## Table: mean nearest-neighbour distance and density of states near the Fermi level of sheets that contain iodine

The table lists 7 sheets that contain iodine together with their mean nearest-neighbour distance and density of states near the Fermi level. All values were calculated with LDA in GPAW.

<table>
<tr><th>crystal</th><th>mean nearest-neighbour distance (Å)</th><th>DOS within 0.2 eV of the Fermi level (states/eV per atom)</th></tr>
<tr><td>TaIN</td><td>2.317</td><td>0.482</td></tr>
<tr><td>WPI</td><td>2.533</td><td>0.730</td></tr>
<tr><td>CrPI</td><td>2.447</td><td>0.745</td></tr>
<tr><td>NbIN</td><td>2.316</td><td>0.519</td></tr>
<tr><td>LaI2</td><td>3.293</td><td>0.370</td></tr>
<tr><td>VIN</td><td>2.210</td><td>0.775</td></tr>
<tr><td>SbI2</td><td>3.248</td><td>0.434</td></tr>
</table>

Most crystals with a higher density of states near the Fermi level have a smaller mean nearest-neighbour distance. This is a tendency, not a strict rule. The tendency does not hold everywhere. Take WPI and TaIN. The density of states near the Fermi level of WPI is 0.730 states/eV per atom and that of TaIN is 0.482 states/eV per atom, so WPI has the higher density of states near the Fermi level. Even so, the mean nearest-neighbour distance of WPI is larger than that of TaIN, 2.533 Å compared with 2.317 Å. CrPI and NbIN also go against the tendency. With 0.745 states/eV per atom, the density of states near the Fermi level of CrPI is higher than the 0.519 states/eV per atom of NbIN. Its mean nearest-neighbour distance, however, is larger, at 2.447 Å compared with 2.316 Å.